**Calculated bulk modulus and estimated Vickers hardness of crystals that contain aluminium**

For 18 crystals that contain aluminium, the bulk modulus and estimated Vickers hardness were calculated with r2SCAN using the unnamed code, and the results are collected in the following table.

\begin{tabular}{lrrr}
\hline
crystal & structure & bulk modulus (GPa) & estimated Vickers hardness (GPa) \\
\hline
Ga3AlN4 & Pm & 200.8 & 18 \\
Al4PN3 & P-43m & 162.5 & 15 \\
Al2B4Sb2AsP3 & Cm & 105.4 & 12 \\
AlB2SbAsP & Cm & 101.9 & 11 \\
AlGa2In3N6 & P3m1 & 163.2 & 11 \\
Al5GaP3N3 & P3m1 & 122.4 & 10 \\
AlGaAsP & I2\_12\_12\_1 & 81.4 & 8 \\
Al2AsP & Pmn2\_1 & 83.0 & 7 \\
Al2AsP & P-4m2 & 83.0 & 7 \\
Al3As2P & I-4m2 & 80.6 & 7 \\
AlGa2As3 & I-4m2 & 73.6 & 7 \\
GaAlAs2 & P-4m2 & 74.2 & 7 \\
Al4SbAs2P & P-42m & 72.6 & 6 \\
Al2GaSbAs2 & P3m1 & 65.5 & 6 \\
Al2SbAs & P3m1 & 63.3 & 6 \\
Al2GaInB2Sb6 & C2 & 61.8 & 5 \\
AlGa2Sb3 & C222\_1 & 54.2 & 5 \\
Al2In2Sb3As & Amm2 & 52.5 & 4 \\
\hline
\end{tabular}

Of all the entries, Al2In2Sb3As shows the lowest bulk modulus and Ga3AlN4 the highest, with values of 52.5 GPa and 200.8 GPa respectively. A higher bulk modulus usually goes together with a higher estimated Vickers hardness in this table. The comparison of AlGa2In3N6 with Al2B4Sb2AsP3 runs against this pattern. Although AlGa2In3N6 has a higher bulk modulus (163.2 GPa versus 105.4 GPa), its estimated Vickers hardness of 11 GPa is lower than that of Al2B4Sb2AsP3 (12 GPa). The 4 crystals that contain nitrogen have a mean bulk modulus of 162.2 GPa, compared with 75.2 GPa for the others.